For 9 crystals of space group P6_3/mmc that contain selenium, I calculated lattice parameter c and volume per atom with vdW-DF-cx in SIESTA, and the table collects them.

```
crystal    c (Å)  volume per atom (Å³)
CuSe     17.3879                  20.5
InSe     16.6650                  29.6
GaSe     15.9743                  24.9
NaNbSe2  14.9900                  20.5
MoSe2    13.0256                  20.6
WSe2     12.9839                  20.5
NbSe2    12.8967                  22.2
TaSe2    12.8622                  22.1
PtSe2    11.2892                  20.9
```

Comparing lattice parameter c with volume per atom across the table, I don't see a clear pattern.